Using SIESTA with revPBE, we computed the mean nearest-neighbour distance, density and formation energy of 17 crystals that contain lanthanum. The results are listed in the table.

\begin{tabular}{lrrr}
\hline
crystal & mean nearest-neighbour distance (Å) & density (g/cm³) & formation energy (eV/atom) \\
\hline
La2YScO6 (Amm2) & 2.224 & 5.4 & -3.40 \\
LaYAl2O6 (R32) & 2.015 & 5.7 & -3.27 \\
La2YAlO6 (Amm2) & 2.148 & 5.5 & -3.22 \\
CaLa2SnO6 (R-3) & 2.204 & 5.7 & -2.79 \\
LaTaSi2O8 (I-4m2) & 1.764 & 5.7 & -2.79 \\
La2BeSnO6 (R-3) & 2.043 & 6.7 & -2.57 \\
La2HgSnO6 (R-3) & 2.207 & 7.2 & -2.27 \\
LaTaGe2O8 (I-4m2) & 1.883 & 6.2 & -2.20 \\
LaCuSbO (P4/nmm) & 2.547 & 6.6 & -1.59 \\
LaAgO3 (cubic perovskite) & 2.242 & 6.9 & -1.39 \\
LaBi (NiAs type) & 3.401 & 7.4 & -0.91 \\
La5Bi3 (P6\_3/mcm) & 3.353 & 7.7 & -0.82 \\
LaNiPtSi2 (I4mm) & 2.552 & 8.3 & -0.82 \\
LaBi (CsCl type) & 3.557 & 8.3 & -0.81 \\
LaGa2 (P6/mmm) & 2.815 & 6.2 & -0.69 \\
LaMgAlAu (F-43m) & 3.134 & 6.8 & -0.47 \\
LaInBi (I4\_1md) & 3.185 & 7.4 & -0.46 \\
\hline
\end{tabular}

Crystals with a higher formation energy tended to have a higher density as well. An exception to this was LaGa2: its formation energy (−0.69 eV/atom) was higher than that of La2HgSnO6 (−2.27 eV/atom), but its density (6.2 g/cm³) was lower than that of La2HgSnO6 (7.2 g/cm³). Averaged over the 3 crystals that contain yttrium, the density was 5.5 g/cm³. For the other crystals it was 6.9 g/cm³.